For 8 crystals that contain nickel we tabulate the formation energy, density of states near the Fermi level and volume per atom. These are computed results, obtained with PBEsol using the unnamed plane-wave code.

```
crystal,formation energy (eV/atom),DOS within 0.2 eV of the Fermi level (states/eV per atom),volume per atom (Å³)
Ni2Pt (Immm),-0.06,1.49,12.1
Al2Ni5Pd (I4/mmm),-0.44,0.88,11.5
Al2NiB6 (R-3m),-0.03,0.29,8.2
CoNi2Ru (C2/m),0.13,1.56,11.2
La2InNiSb4 (P-4m2),-0.66,0.28,25.2
FeNi3PtIr3 (P-4m2),0.00,1.15,12.5
Fe4CoNi2Pd (Amm2),0.04,0.96,11.5
In3Ni2Cu (Cmmm),-0.17,0.45,17.1
```

The formation energy ranges from -0.66 eV/atom for La2InNiSb4 up to 0.13 eV/atom for CoNi2Ru. There is a tendency, rather than a strict rule, for a higher formation energy to accompany a higher density of states near the Fermi level.

Compare Al2NiB6 with Al2Ni5Pd. The formation energy is -0.03 eV/atom for Al2NiB6 and -0.44 eV/atom for Al2Ni5Pd, so Al2NiB6 has the higher formation energy, but its density of states near the Fermi level is lower: 0.29 states/eV per atom against 0.88 states/eV per atom. The tendency fails too for Fe4CoNi2Pd relative to Ni2Pt. The formation energy of Fe4CoNi2Pd is higher (0.04 eV/atom and -0.06 eV/atom respectively), but its density of states near the Fermi level is lower (0.96 states/eV per atom and 1.49 states/eV per atom respectively). Whether all of these crystals can be made is not something these calculations reveal, and some exist only on paper.